### Calculated Young's modulus, maximum zone-centre phonon frequency without LO shift and Debye temperature: crystals that contain oxygen

For each of 11 crystals that contain oxygen, the table gives Young's modulus, maximum zone-centre phonon frequency without LO shift and Debye temperature. These are PET-OMat-S results obtained with UPET.

```
crystal    structure  Young's modulus (GPa)  max. phonon at Γ, no LO shift (cm⁻¹)  elastic Debye temperature (K)
K2NbSbO6      P4/mmm                    266                                 739.6                            659
WMoO6           Cmmm                    260                                 964.7                            605
SnO2            Pa-3                    250                                 608.2                            540
NbAlPb2O6     P4/mmm                    240                                 684.0                            481
ZrFe2WO8        Amm2                     80                                 898.6                            341
Ba2VBiO6        I4/m                    117                                 707.6                            339
LiV2AgO4        P2/m                     69                                 639.7                            334
CdO        rock salt                    114                                 231.5                            327
ZnCdCo2O4         Cm                     79                                 509.6                            320
MgSn3O4         Amm2                     67                                 499.6                            280
CuO         wurtzite                     57                                 456.0                            279
```

As a tendency, maximum zone-centre phonon frequency without LO shift is higher in crystals whose Debye temperature is higher. Compare SnO2 and Ba2VBiO6: Debye temperature 540 K against 339 K, maximum zone-centre phonon frequency without LO shift 608.2 cm⁻¹ against 707.6 cm⁻¹. Here the higher Debye temperature comes with a maximum zone-centre phonon frequency without LO shift that is lower. Maximum zone-centre phonon frequency without LO shift ranges from 231.5 cm⁻¹ for CdO to 964.7 cm⁻¹ for WMoO6. Synthesizability is not addressed here. Some of the crystals are known only on paper.